**Table of distance to the site's neighbours, maximum gap near the Fermi level and change in volume per atom for point defects in crystals that contain zinc**

For 20 point defects in crystals that contain zinc, we calculated the distance to the site's neighbours, maximum gap near the Fermi level and change in volume per atom with r2SCAN in the unnamed code, and the results are gathered in the table below.

```json
[
  {"crystal": "Sr2ZnBiP", "crystal structure": "P2_1/m", "defect": "Sb-doped, cell of 30 atoms", "mean distance to neighbours (Å)": 2.66, "max. gap near the Fermi level (eV)": 0.6, "change in volume (%)": -0.5},
  {"crystal": "ZnCd4Te4Se", "crystal structure": "I-4m2", "defect": "In-doped, cell of 50 atoms", "mean distance to neighbours (Å)": 2.89, "max. gap near the Fermi level (eV)": 1.0, "change in volume (%)": 0.8},
  {"crystal": "Zn3CdTe4", "crystal structure": "Pm", "defect": "16.7% Al", "mean distance to neighbours (Å)": 2.71, "max. gap near the Fermi level (eV)": 1.3, "change in volume (%)": 1.7},
  {"crystal": "ZnAg2I4", "crystal structure": "Pmn2_1", "defect": "Ga-doped, cell of 28 atoms", "mean distance to neighbours (Å)": 2.82, "max. gap near the Fermi level (eV)": 1.1, "change in volume (%)": 0.9},
  {"crystal": "ZnS", "crystal structure": "P6_3mc", "defect": "Ru-doped, cell of 32 atoms", "mean distance to neighbours (Å)": 2.35, "max. gap near the Fermi level (eV)": 0.3, "change in volume (%)": 0.1},
  {"crystal": "Zn4SeS3", "crystal structure": "R3m", "defect": "Hg-doped, cell of 32 atoms", "mean distance to neighbours (Å)": 2.52, "max. gap near the Fermi level (eV)": 1.9, "change in volume (%)": 1.8},
  {"crystal": "Mg2Zn4Te3S3", "crystal structure": "Cm", "defect": "Au-doped, cell of 36 atoms", "mean distance to neighbours (Å)": 2.71, "max. gap near the Fermi level (eV)": 1.1, "change in volume (%)": -0.3},
  {"crystal": "Zn3P2", "crystal structure": "P4_2/nmc", "defect": "Cd-doped, cell of 40 atoms", "mean distance to neighbours (Å)": 2.60, "max. gap near the Fermi level (eV)": 0.7, "change in volume (%)": 1.4},
  {"crystal": "Mg3Zn2O5", "crystal structure": "Immm", "defect": "B-doped, cell of 50 atoms", "mean distance to neighbours (Å)": 1.88, "max. gap near the Fermi level (eV)": 3.0, "change in volume (%)": 0.9},
  {"crystal": "ZnAg2SiO4", "crystal structure": "Pc", "defect": "S-doped, cell of 32 atoms", "mean distance to neighbours (Å)": 2.15, "max. gap near the Fermi level (eV)": 0.7, "change in volume (%)": 2.9},
  {"crystal": "ZnAlInSe4", "crystal structure": "I-4", "defect": "As-doped, cell of 35 atoms", "mean distance to neighbours (Å)": 2.49, "max. gap near the Fermi level (eV)": 1.6, "change in volume (%)": -0.1},
  {"crystal": "KZn2BBr2O3", "crystal structure": "R32", "defect": "As-doped, cell of 36 atoms", "mean distance to neighbours (Å)": 2.03, "max. gap near the Fermi level (eV)": 2.0, "change in volume (%)": -0.7},
  {"crystal": "ZnGaNO", "crystal structure": "Pca2_1", "defect": "Ti-doped, cell of 32 atoms", "mean distance to neighbours (Å)": 1.91, "max. gap near the Fermi level (eV)": 2.0, "change in volume (%)": 1.5},
  {"crystal": "ZnWO4", "crystal structure": "P2/c", "defect": "Ga-doped, cell of 24 atoms", "mean distance to neighbours (Å)": 2.02, "max. gap near the Fermi level (eV)": 3.3, "change in volume (%)": -1.1},
  {"crystal": "Cu2ZnSnSe4", "crystal structure": "I-4", "defect": "Mo-doped, cell of 32 atoms", "mean distance to neighbours (Å)": 2.46, "max. gap near the Fermi level (eV)": 0.3, "change in volume (%)": -1.3},
  {"crystal": "K4ZnP2", "crystal structure": "R-3m", "defect": "Ba-doped, cell of 28 atoms", "mean distance to neighbours (Å)": 3.68, "max. gap near the Fermi level (eV)": 1.3, "change in volume (%)": 0.2},
  {"crystal": "ZnTe", "crystal structure": "zinc blende", "defect": "Mn-doped, cell of 32 atoms", "mean distance to neighbours (Å)": 2.71, "max. gap near the Fermi level (eV)": 1.7, "change in volume (%)": 0.7},
  {"crystal": "ZnCdSeS", "crystal structure": "R3m", "defect": "Ga-doped, cell of 32 atoms", "mean distance to neighbours (Å)": 2.47, "max. gap near the Fermi level (eV)": 0.7, "change in volume (%)": 1.3},
  {"crystal": "Mg2ZnSe2S", "crystal structure": "Cmc2_1", "defect": "Hg-doped, cell of 48 atoms", "mean distance to neighbours (Å)": 2.60, "max. gap near the Fermi level (eV)": 2.9, "change in volume (%)": 1.1},
  {"crystal": "Ba3ZnN2O", "crystal structure": "P4/mmm", "defect": "As-doped, cell of 28 atoms", "mean distance to neighbours (Å)": 2.18, "max. gap near the Fermi level (eV)": 1.0, "change in volume (%)": 5.0}
]
```

The largest change in volume per atom in the table belongs to As-doped Ba3ZnN2O (5.0 %). The smallest change in volume per atom belongs to Mo-doped Cu2ZnSnSe4 (-1.3 %). Knowing the change in volume per atom of a crystal here tells us little about its distance to the site's neighbours.